## Overview of net spin moments per atom in crystals that contain oxygen

The net spin moments per atom shown here for 15 crystals that contain oxygen come from PBEsol0 calculations run in VASP 6.6.1. The crystal structures had been relaxed with PBEsol before these calculations. Mean atomic masses in the table follow from the formulas and are not results of the calculations.

```
crystal,structure,net moment per atom (μB),mean atomic mass (u)
Ba2NiWO6,Fm-3m,0.20,61
NdClO,Cmme,0.00,65
MgNi2O3,P-3m1,0.67,32
NiPbBi2O6,R3,0.20,78
Cu2GeSnO6,R3,0.20,41
LaEuO3,P3m1,1.20,68
LiFeS2O8,C2/m,0.42,21
Ba2NdNbO6,C2/m,0.30,61
LaNdO3,P3m1,0.60,66
LiCuO2,R-3m,0.50,26
NiSiBi2O6,R3,0.20,60
NiSnBi2O6,R3,0.20,69
BaSrNiWO6,F-43m,0.20,56
HfNiBi2O6,R3,0.20,75
Gd2O3,P-3m1,2.80,72
```

The largest net spin moment per atom in the table belongs to Gd2O3 (2.80 μB), the smallest to NdClO (0.00 μB). In these data, net spin moment per atom and mean atomic mass do not appear to be related in any clear way.